Calculated defect formation energy, maximum shift of a host atom and maximum gap near the Fermi level for copper interstitials

For 12 copper interstitials I calculated the defect formation energy, maximum shift of a host atom and maximum gap near the Fermi level with PBE, using VASP, and collected the results below.

```
crystal    crystal structure                                                                       defect  defect formation energy (eV)  max. shift of a host atom (Å)  max. gap near the Fermi level (eV)
ZrHf2TiO8               Pmm2                                            Cu interstitial, cell of 25 atoms                         3.047                           0.10                                 2.2
CsI                CsCl type                                            Cu interstitial, cell of 33 atoms                         2.949                           0.35                                 2.2
TaNbO5                  Pmm2                                            Cu interstitial, cell of 29 atoms                         1.757                           0.40                                 0.6
MgZnO2                  P3m1                                            Cu interstitial, cell of 33 atoms                         3.644                           0.98                                 1.4
LaScNb2O8                I-4                                            Cu interstitial, cell of 25 atoms                         4.297                           0.19                                 1.6
AlAs                wurtzite                                            Cu interstitial, cell of 37 atoms                         1.776                           0.06                                 0.4
AlGa5P6                   Cm                                            Cu interstitial, cell of 25 atoms                         1.935                           0.07                                 0.7
K2NaNb3O9               P3m1                                            Cu interstitial, cell of 31 atoms                         2.961                           0.63                                 0.8
BP                  wurtzite                                            Cu interstitial, cell of 37 atoms                         4.843                           0.08                                 0.6
SiC                   P6_3mc  Cu interstitial, +3.6% biaxial strain in the (0001) plane, cell of 33 atoms                         5.167                           0.12                                 1.5
ZnIn2O4               spinel                                            Cu interstitial, cell of 29 atoms                         2.635                           1.28                                 0.3
LaTaO4                P2_1/c                                            Cu interstitial, cell of 25 atoms                         3.498                           0.19                                 2.3
```

Within this table, knowing the maximum shift of a host atom doesn't help much in guessing the defect formation energy.

The defects are neutral, and their energies refer to atoms exchanged with the pure elements.